For 6 films with (010) faces the calculated electron affinity, minimum direct gap, ionisation energy and surface energy relative to the bulk and H2 are given below. The calculations used PBE and were run in GPAW.

```
crystal,crystal structure,film,electron affinity (eV),minimum direct gap (eV),ionisation energy (eV),surface energy against bulk and H2 (J/m²)
Si2Sn(010),Imm2,"12.4 Å, H-capped",3.9,0.626,4.5,0.3
SiGe5(010),Imm2,"18.2 Å, H-capped",3.9,0.822,4.4,0.4
Si3Ge(010),Imm2,"6.4 Å, H-capped",3.8,1.104,4.7,0.2
SiGe(010),Amm2,"9.9 Å, H-capped",3.5,1.007,4.5,0.2
Si4GeSn(010),Imm2,"8.1 Å, H-capped",3.6,0.894,4.5,0.2
Si3GeSn2(010),Cm,"4.1 Å, H-capped",3.2,1.812,5.0,0.2
```

Of all entries, Si3GeSn2(010) shows the largest minimum direct gap (1.812 eV) and Si2Sn(010) the smallest (0.626 eV). In most pairs of crystals, the one with the larger minimum direct gap also has the higher ionisation energy. For SiGe5(010) and Si2Sn(010) the order is different: SiGe5(010) has the larger minimum direct gap (0.822 eV versus 0.626 eV), while its ionisation energy (4.4 eV) is lower than that of Si2Sn(010) (4.5 eV).